Table of Young's modulus, elastic constant C12, mean nearest-neighbour distance and elastic constant C11 for crystals of space group Pm-3m

We calculated the Young's modulus, elastic constant C12, mean nearest-neighbour distance and elastic constant C11 of 8 crystals of space group Pm-3m with WC in SIESTA 5.4.2. The results are collected in the table.

```
crystal  Young's modulus (GPa)  C12 (GPa)  mean nearest-neighbour distance (Å)  C11 (GPa)
Ti3NbN4                  496.3      106.8                                 2.14      696.5
Sc3TiN4                  437.2      107.6                                 2.20      482.1
YIn3N4                   256.9      102.9                                 2.37      286.4
Ca3AsN                   132.3       21.2                                 2.55      153.0
Ca3SbN                   128.6       26.5                                 2.60      138.4
Sr3SnO                    97.0       25.9                                 2.76      102.6
Sn                        39.2       19.6                                 3.05      127.0
Na3SI                     30.9        6.8                                 2.86       47.9
```

- In this set, Na3SI has the lowest elastic constant C11, 47.9 GPa, and Ti3NbN4 the highest, 696.5 GPa.
- Crystals with a higher elastic constant C11 mostly have a higher Young's modulus as well.
- The tendency fails for Sn and Sr3SnO. Although Sn has the higher elastic constant C11, 127.0 GPa against 102.6 GPa, its Young's modulus of 39.2 GPa is lower than the 97.0 GPa of Sr3SnO.
- The mean elastic constant C11 is 351.3 GPa for the 5 crystals that contain nitrogen and 92.5 GPa for all others.